Here are 7 crystals that contain lutetium. The elastic constant C13, density and mean nearest-neighbour distance in each row come from PET-OMat-S+D3(BJ) calculations run in UPET 0.3.1.

```
crystal   structure  C13 (GPa)  density (g/cm³)  mean nearest-neighbour distance (Å)
LuAgTeSe        R3m      46.42              8.2                               2.8641
LuTlPI          R3m      10.76              7.4                               2.8627
LuCuBiI        P3m1      28.59              8.2                               2.7004
LuCuPI         P3m1      33.64              6.6                               2.4155
Lu2O3         P-3m1     112.52             10.7                               2.2031
LuCuIN         P3m1      43.95              8.1                               2.1646
LuTaO4         R-3m     183.28             10.7                               2.0985
```

Crystals with a higher density mostly have a higher elastic constant C13 too. LuCuIN and LuCuBiI are one counterexample. The density of LuCuBiI (8.2 g/cm³) is higher than that of LuCuIN (8.1 g/cm³), but the elastic constant C13 of LuCuBiI (28.59 GPa) is lower than that of LuCuIN (43.95 GPa).